## Computed electron affinity and band gap in a set of films that contain zinc

Listed here are 11 films that contain zinc together with their electron affinity and band gap. The values were computed with PBEsol+D3(BJ) in SIESTA.

```
crystal          crystal structure    film  electron affinity (eV)  band gap (eV)
Mg4ZnO5(001)                  Immm  14.8 Å                    2.44          1.858
Zn2AsBr(11-20)                 R3m   4.1 Å                    2.98          2.653
MgZnO2(11-20)                 P3m1   4.9 Å                    3.17          2.360
Zn3Cd2S5(11-20)                R3m   3.9 Å                    3.41          2.878
Zn3SeS2(010)                  Imm2  11.6 Å                    3.64          2.221
CdZnS2(11-20)                 P3m1   5.9 Å                    3.64          2.530
ZnSe(110)              zinc blende   8.0 Å                    3.73          2.128
ZnCdSe2(11-20)                 R3m   8.3 Å                    3.95          1.809
ZnO(110)                 rock salt  15.1 Å                    4.72          0.218
ZnCdO2(100)                 Pmn2_1   6.8 Å                    4.73          0.973
ZnHgF4(100)                   Cmmm  10.5 Å                    5.73          1.702
```

As a tendency, the crystals whose electron affinity is larger show a smaller band gap. An exception is found in CdZnS2(11-20) and Mg4ZnO5(001): the electron affinity of CdZnS2(11-20) is larger (3.64 eV against 2.44 eV), but its band gap of 2.530 eV is larger than the 1.858 eV of Mg4ZnO5(001). Another exception is found for ZnHgF4(100) and ZnO(110). Although ZnHgF4(100) has the larger electron affinity (5.73 eV, against 4.72 eV for ZnO(110)), its band gap of 1.702 eV is larger than that of ZnO(110), which is 0.218 eV. The largest electron affinity in the table is that of ZnHgF4(100), at 5.73 eV, and the smallest is that of Mg4ZnO5(001), at 2.44 eV.